This table covers 12 crystals that contain hafnium. It gives their formation energy, density and mean nearest-neighbour distance, calculated with BEEF-vdW. The program was VASP 6.6.1. The mean atomic mass is taken directly from the formula.

| crystal | formation energy (eV/atom) | mean atomic mass (u) | density (g/cm³) | mean nearest-neighbour distance (Å) |
|---|---|---|---|---|
| Zr3HfCN3 (Pm-3m) | -1.5250 | 63 | 8.6 | 2.3072 |
| Hf3Pd5 (P4/mmm) | -0.7460 | 133 | 12.5 | 2.8057 |
| HfV3N4 (I4/mmm) | -1.0479 | 48 | 8.3 | 2.0983 |
| HfTiO (P2/c) | -1.7267 | 81 | 9.5 | 2.2150 |
| HfNb3CN3 (Pm-3m) | -1.0362 | 64 | 9.5 | 2.2349 |
| HfTiO (P2/m) | -1.7360 | 81 | 9.6 | 2.2301 |
| ZrHf2C3 (I4/mmm) | -0.9773 | 81 | 10.5 | 2.3216 |
| HfRuSi (Pnma) | -0.8937 | 103 | 10.7 | 2.5640 |
| HfTa3Si2 (Fmm2) | -0.5955 | 130 | 12.9 | 2.6339 |
| HfWN2 (P-6) | -0.9345 | 98 | 13.8 | 2.1021 |
| ZrHfO4 (Pc) | -3.5399 | 56 | 7.7 | 2.0858 |
| HfW2C3 (P-3m1) | -0.2193 | 97 | 14.6 | 2.2125 |

- There is a positive tendency. Where the density is higher, the formation energy is mostly higher too.
- Not every pair fits. For HfTiO (P2/m) the density is 9.6 g/cm³ and the formation energy is -1.7360 eV/atom. For HfV3N4 they are 8.3 g/cm³ and -1.0479 eV/atom. The formation energy of HfTiO (P2/m) is lower, although its density is higher.
- For the 3 crystals that contain oxygen, the formation energy averages -2.3342 eV/atom. The remaining crystals average -0.8862 eV/atom.
- HfW2C3 has the highest formation energy in the table, -0.2193 eV/atom. ZrHfO4 has the lowest formation energy, -3.5399 eV/atom.